Mean nearest-neighbour distance, lattice parameter c and lattice parameter b for a set of crystals of space group Fmm2 that contain zinc

With r2SCAN in the unnamed code, the mean nearest-neighbour distance, lattice parameter c and lattice parameter b were calculated for 10 crystals of space group Fmm2 that contain zinc. The table collects the results.

| crystal | mean nearest-neighbour distance (Å) | c (Å) | b (Å) |
|---|---|---|---|
| ThLa3Zn2 | 3.06 | 11.4293 | 11.415 |
| Th3LaZn2 | 3.05 | 10.9654 | 10.904 |
| Zn3CdTe2Se2 | 2.55 | 11.9458 | 8.534 |
| Mg2ZnHgTe2S2 | 2.50 | 11.8121 | 8.661 |
| ZnCu2PbSe2S2 | 2.37 | 11.1756 | 7.991 |
| ZnAg2GeSe2S2 | 2.37 | 12.3013 | 7.873 |
| Zn2AlAgSe2S2 | 2.35 | 10.9203 | 8.054 |
| ZnCu2SnSe2S2 | 2.35 | 11.1513 | 7.878 |
| TiZnCu2Se2S2 | 2.32 | 10.8016 | 7.768 |
| Zn2AlAgS2O2 | 2.04 | 9.3119 | 7.562 |

- Crystals with a larger mean nearest-neighbour distance mostly have a larger lattice parameter b as well, though the rule does not hold for every pair.
- One exception is ZnAg2GeSe2S2: its mean nearest-neighbour distance is larger than that of Zn2AlAgSe2S2 (2.37 Å against 2.35 Å), yet its lattice parameter b is smaller, at 7.873 Å against 8.054 Å.
- At the top end of the mean nearest-neighbour distance range stands ThLa3Zn2 with 3.06 Å. The bottom end is Zn2AlAgS2O2 with 2.04 Å.